For 9 crystals of two elements, the Fermi velocity and density of states near the Fermi level were computed with vdW-DF-cx using Quantum ESPRESSO, and the results are given in the table. Structural relaxation preceded the calculations and was carried out with r2SCAN. The chemical formula fixes the mean atomic mass, so this quantity requires no calculation.

| crystal | mean Fermi velocity (×10⁵ m/s) | DOS within 0.2 eV of the Fermi level (states/eV per atom) | mean atomic mass (u) |
|---|---|---|---|
| Al2In (CdI2 type) | 13.0 | 0.425 | 56.26 |
| HgTe (rock salt) | 8.1 | 0.610 | 164.09 |
| ZnTe (rock salt) | 6.5 | 0.519 | 96.49 |
| CdTe (rock salt) | 5.6 | 0.459 | 120.00 |
| NiCu3 (Cmmm) | 5.5 | 0.510 | 62.33 |
| NbPt (CsCl type) | 4.5 | 1.513 | 143.99 |
| NbPt (Pmma) | 4.2 | 0.835 | 143.99 |
| NiRu3 (Pmm2) | 3.5 | 1.022 | 90.48 |
| La3Tl (Cu3Au type) | 2.8 | 1.427 | 155.28 |

At 13.0 ×10⁵ m/s, Al2In has the highest Fermi velocity in the table, and La3Tl, at 2.8 ×10⁵ m/s, has the lowest. As a rule, though with some exceptions, the Fermi velocity is lower for crystals whose density of states near the Fermi level is higher. Against this tendency, the Fermi velocity of HgTe is higher than that of CdTe, 8.1 ×10⁵ m/s as opposed to 5.6 ×10⁵ m/s, even though HgTe has the higher density of states near the Fermi level of the two (0.610 states/eV per atom as opposed to 0.459 states/eV per atom). For the series ZnTe 6.5 ×10⁵ m/s, CdTe 5.6 ×10⁵ m/s, HgTe 8.1 ×10⁵ m/s, whose members differ only in one element taken from successive periods of the same group, the Fermi velocity changes irregularly from step to step.